Outward shift of the neighbours, defect formation energy and maximum shift of a host atom across aluminium vacancies, computed values

For 15 aluminium vacancies we computed the outward shift of the neighbours, defect formation energy and maximum shift of a host atom with PET-MAD-S 1.6 in UPET, and the results are collected in the table.

| crystal | crystal structure | defect | mean outward shift of neighbours (Å) | defect formation energy (eV) | max. shift of a host atom (Å) |
|---|---|---|---|---|---|
| Al2Ga2AsN3 | Cm | Al vacancy (next to 4 N), cell of 31 atoms | 0.43 | 5.093 | 0.9 |
| AlInSbAs | R3m | Al vacancy, cell of 27 atoms | -0.13 | 0.951 | 0.5 |
| La2MgZn3Al4 | P-4m2 | Al vacancy (site 3 of 3), cell of 29 atoms | -0.14 | 0.683 | 0.5 |
| BaSrAl2As2 | Pm | Al vacancy (site 1 of 2), cell of 23 atoms | 0.03 | -0.179 | 0.4 |
| Al5In | C2/m | Al vacancy (site 1 of 3), cell of 35 atoms | -0.04 | 0.451 | 0.3 |
| GaAlSb2 | Pm | Al vacancy (site 1 of 3), cell of 23 atoms | -0.22 | 2.663 | 0.3 |
| Al3Sn | I4/mmm | Al vacancy (site 1 of 2), cell of 31 atoms | -0.01 | -0.157 | 0.3 |
| Al2GaAs2P | P3m1 | Al vacancy (next to 1 As and 3 P), cell of 23 atoms | -0.03 | 4.859 | 0.2 |
| Al3Cu2Ir | Cmmm | Al vacancy (8-fold site), cell of 23 atoms | -0.06 | 1.401 | 0.1 |
| AlGa | C2/m | Al vacancy, cell of 35 atoms | -0.06 | 0.075 | 0.1 |
| AlIr | R-3m | Al vacancy, cell of 31 atoms | -0.04 | 2.672 | 0.1 |
| Ti3Al8W | Amm2 | Al vacancy (next to 8 Al, 2 Ti and 2 W), cell of 35 atoms | -0.03 | 1.546 | 0.1 |
| Ti2Al9W | P4/mmm | Al vacancy (site 4 of 4), cell of 23 atoms | -0.01 | 1.341 | 0.1 |
| ThLuAl6 | P-6m2 | Al vacancy (12-fold site), cell of 23 atoms | -0.01 | 1.403 | 0.1 |
| TiNb2AlC2 | P3m1 | Al vacancy (next to 6 Al, 3 Nb and 3 Ti), cell of 47 atoms | -0.01 | 3.066 | 0.1 |

In this table the outward shift of the neighbours and the defect formation energy show no clear relation to each other. These are neutral defects. Their energies are taken relative to the pure elements, with which atoms are exchanged.